Table of mean nearest-neighbour distance and minimum optical phonon frequency for crystals of space group I-42d

The following table contains calculated values: the mean nearest-neighbour distance and minimum optical phonon frequency of 11 crystals of space group I-42d, obtained with PBEsol in VASP.

| crystal | mean nearest-neighbour distance (Å) | min. optical phonon at Γ (cm⁻¹) |
|---|---|---|
| MgCN2 | 1.433 | 78.3 |
| Hf2GeN4 | 1.919 | 81.5 |
| Mg2SnO4 | 1.968 | 81.9 |
| MgHfN2 | 2.064 | 157.4 |
| Ga2BiP | 2.463 | 45.9 |
| SiTe2 | 2.526 | 40.7 |
| ZrSe2 | 2.527 | 47.6 |
| SnSe2 | 2.553 | 28.5 |
| CdPbP2 | 2.568 | 47.3 |
| InAgSe2 | 2.607 | 25.4 |
| Cd2TeSe | 2.687 | 37.1 |

The minimum optical phonon frequency is highest for MgHfN2, at 157.4 cm⁻¹, and lowest for InAgSe2, at 25.4 cm⁻¹. The mean nearest-neighbour distance and the minimum optical phonon frequency tend to move in opposite directions: where the mean nearest-neighbour distance is larger, the minimum optical phonon frequency is usually lower. An exception is MgHfN2. Its mean nearest-neighbour distance of 2.064 Å exceeds the 1.433 Å of MgCN2, but its minimum optical phonon frequency, 157.4 cm⁻¹, is higher than that of MgCN2, 78.3 cm⁻¹. The 3 crystals that contain magnesium have a mean minimum optical phonon frequency of 105.9 cm⁻¹, while the others have one of 44.2 cm⁻¹.